## Films that contain bismuth: surface energy and mean nearest-neighbour distance

The table lists the surface energy and mean nearest-neighbour distance of 12 films that contain bismuth. All values were calculated with SevenNet-l3i5 in SevenNet 0.13.0.

```
crystal	crystal structure	film	surface energy (J/m²)	mean nearest-neighbour distance (Å)
La2BiO2(100)	I4/mmm	6.1 Å	0.70	2.473
PdBi2(001)	C2/m	22.4 Å	0.27	2.841
RhBi(10-10)	NiAs type	7.2 Å	0.67	2.749
AgSnBi(11-20)	R-3m	9.0 Å	0.30	2.849
InBi(100)	P4/nmm	7.4 Å	0.34	3.089
Ba2TaBiO6(010)	C2/m	12.1 Å	0.55	2.153
MgSnBi2(11-20)	R3m	7.3 Å	0.22	2.895
BaCd2BiSb(11-20)	P3m1	9.9 Å	0.29	3.049
Bi4Te3(11-20)	R-3m	6.7 Å	0.29	2.994
InNi2Bi(100)	Pmn2_1	4.1 Å	0.43	2.554
Mn2BiSb(11-20)	P-6m2	8.4 Å	0.80	2.733
Na3Bi(0001)	P6_3/mmc	4.8 Å	0.21	3.147
```

A larger mean nearest-neighbour distance usually goes with a lower surface energy in this table. Compare InBi(100) and PdBi2(001). InBi(100) has the larger mean nearest-neighbour distance, 3.089 Å against 2.841 Å. Its surface energy, 0.34 J/m², is still higher than the 0.27 J/m² of PdBi2(001). The mean nearest-neighbour distance is largest for Na3Bi(0001) and smallest for Ba2TaBiO6(010). The two values are 3.147 Å and 2.153 Å.